Calculations with revPBE in Quantum ESPRESSO 7.5 give the minimum direct gaps of the 8 crystals that contain lanthanum listed below. Before these calculations, all structures were relaxed with a different method, PBE. The mean atomic mass in the table follows from the formula alone and needs no calculation.

| crystal | mean atomic mass (u) | minimum direct gap (eV) |
|---|---|---|
| LaNbO4 (I4_1/a) | 49.30 | 4.26 |
| La2LuAlO6 (Pm) | 57.58 | 3.82 |
| LaTaO4 (Cmc2_1) | 63.98 | 3.64 |
| La2O3 (P-3m1) | 65.16 | 4.04 |
| LaLuO3 (P2_1/m) | 72.38 | 4.27 |
| LaLuS3 (P2_1/m) | 82.01 | 1.98 |
| LaIO (P4/nmm) | 93.94 | 3.28 |
| LaLuSe3 (P2_1/m) | 110.16 | 1.52 |

Crystals with a larger minimum direct gap mostly have a lower mean atomic mass. The tendency does not hold for LaLuO3 and La2LuAlO6. The minimum direct gap of LaLuO3 is larger (4.27 eV against 3.82 eV), but its mean atomic mass is higher (72.38 u against 57.58 u). Averaged over the 4 crystals that contain lutetium, the minimum direct gap is 2.90 eV. For the remaining crystals it is 3.80 eV. The largest minimum direct gap belongs to LaLuO3 (4.27 eV), the smallest minimum direct gap to LaLuSe3 (1.52 eV). The minimum direct gap drops step by step along LaLuO3 4.27 eV, LaLuS3 1.98 eV, LaLuSe3 1.52 eV, where a single element moves down its group.